# A table of computed volume per atom and density for crystals of space group R3m

Using PBEsol in VASP, we computed the volume per atom and density of 11 crystals of space group R3m. The table summarizes these results.

```
crystal     volume per atom (Å³)  density (g/cm³)
HfTaSiC                    14.45           11.481
CoIrRu2Si8                 14.30            6.562
SrCdNF                     17.36            5.573
GaBSbP                     17.85            5.425
Si6Ge7Sn                   22.16            4.258
Si5Ge4Sn                   22.31            4.091
Cs4ZnAsP                   42.44            3.929
KLaAsCl                    31.11            3.849
Al3GaIn3P7                 22.45            3.761
AgCSN                      21.62            3.187
Mg5SeS4                    23.21            2.352
```

Among these crystals, the density is highest for HfTaSiC (11.481 g/cm³). It is lowest for Mg5SeS4 (2.352 g/cm³). A higher density usually goes with a smaller volume per atom in this set. The trend does not hold for Cs4ZnAsP and AgCSN. Cs4ZnAsP has a density of 3.929 g/cm³, which is higher than the 3.187 g/cm³ of AgCSN. Its volume per atom of 42.44 Å³ is still larger than the 21.62 Å³ of AgCSN. The higher density of Cs4ZnAsP compared with AgCSN arises from heavier atoms. Their mean mass is 100.42 u, compared with 41.49 u for AgCSN. This outweighs the larger volume per atom of Cs4ZnAsP, since density is the ratio of the two. Averaged over the 4 crystals that contain silicon, the density is 6.598 g/cm³. The other crystals give a mean of 4.011 g/cm³.